**Elastic constant C44, elastic constant C33, volume per atom and elastic constant C11 in crystals that contain niobium**

The table lists elastic constant C44, elastic constant C33, volume per atom and elastic constant C11 for 14 crystals that contain niobium. All values were calculated with SevenNet-0 in SevenNet.

| crystal | structure | C44 (GPa) | C33 (GPa) | volume per atom (Å³) | C11 (GPa) |
|---|---|---|---|---|---|
| HfNbO4 | P-4m2 | 15.7 | 210.85 | 11.243 | 268.4 |
| ZrHfNb2O8 | I-4 | 22.5 | 233.07 | 11.381 | 281.6 |
| CaNb2PbO6 | P4/mmm | 29.8 | 313.42 | 13.496 | 305.7 |
| NbMo2 | CdI2 type | 38.7 | 314.93 | 16.660 | 299.3 |
| NbNi | WC type | 46.9 | 211.93 | 14.708 | 148.8 |
| TaNbC | P3m1 | 47.0 | 368.02 | 14.181 | 338.8 |
| NbAlMoC | P-6m2 | 48.1 | 218.81 | 14.219 | 238.6 |
| NbSiC2 | P-4m2 | 55.2 | 196.32 | 12.385 | 277.9 |
| NbVCN | P3m1 | 70.8 | 619.59 | 10.424 | 402.9 |
| Ta4NbVN6 | P-6 | 86.1 | 513.81 | 11.367 | 338.2 |
| Sr3Hf2NbO9 | P-3m1 | 88.5 | 234.10 | 14.038 | 248.7 |
| Ta5NbN6 | P-6 | 108.5 | 558.57 | 11.598 | 353.2 |
| ZrHf2NbO8 | R3m | 135.0 | 326.79 | 10.930 | 354.6 |
| HfTi2Nb2N5 | R3m | 149.5 | 324.12 | 10.624 | 396.0 |

Crystals with a larger volume per atom mostly have a lower elastic constant C11. The trend is not strict. One exception is TaNbC compared with HfNbO4. The volume per atom of TaNbC is larger (14.181 Å³ against 11.243 Å³). Its elastic constant C11, 338.8 GPa, is still higher than the 268.4 GPa of HfNbO4.

NbMo2 and Sr3Hf2NbO9 also break the pattern. NbMo2 has the larger volume per atom, 16.660 Å³ against 14.038 Å³. Yet its elastic constant C11 is higher: 299.3 GPa against 248.7 GPa. Of all the crystals here, NbMo2 has the largest volume per atom. Its value is 16.660 Å³. The smallest volume per atom is that of NbVCN, 10.424 Å³.

Not all of these crystals may be possible to make. The calculations do not settle this, and some exist only on paper.